## Crystals of three elements: volume per atom and density

This table gives calculated values of the volume per atom and density for 8 crystals of three elements. The calculations were carried out with PBE in VASP 6.6.1. The mean atomic mass is not a result of the calculations. It follows directly from the chemical formula.

```
crystal            volume per atom (Å³)  mean atomic mass (u)  density (g/cm³)
Li3B2H9 (P-3m1)                     6.0                  3.68             1.02
K3AlO2 (P-6m2)                     21.6                 29.38             2.26
SiB4C (P4/mmm)                      9.1                 13.89             2.54
ScInF6 (Fm-3m)                     17.6                 34.22             3.23
TiAl2N3 (P3m1)                     11.2                 23.98             3.55
Cs2NdSe (P4/mmm)                   43.9                122.26             4.62
AlGa2Sb3 (P6_3mc)                  30.0                 88.62             4.90
La3HfO (P6/mmm)                    29.9                122.24             6.79
```

The values of volume per atom span the interval between Li3B2H9, at 6.0 Å³, and Cs2NdSe, at 43.9 Å³. As a rule, though not without exceptions, the crystals whose mean atomic mass is higher are also those whose volume per atom is larger. The comparison of ScInF6 with K3AlO2 runs against this pattern. Although ScInF6 has a higher mean atomic mass (34.22 u versus 29.38 u), its volume per atom of 17.6 Å³ is smaller than that of K3AlO2 (21.6 Å³).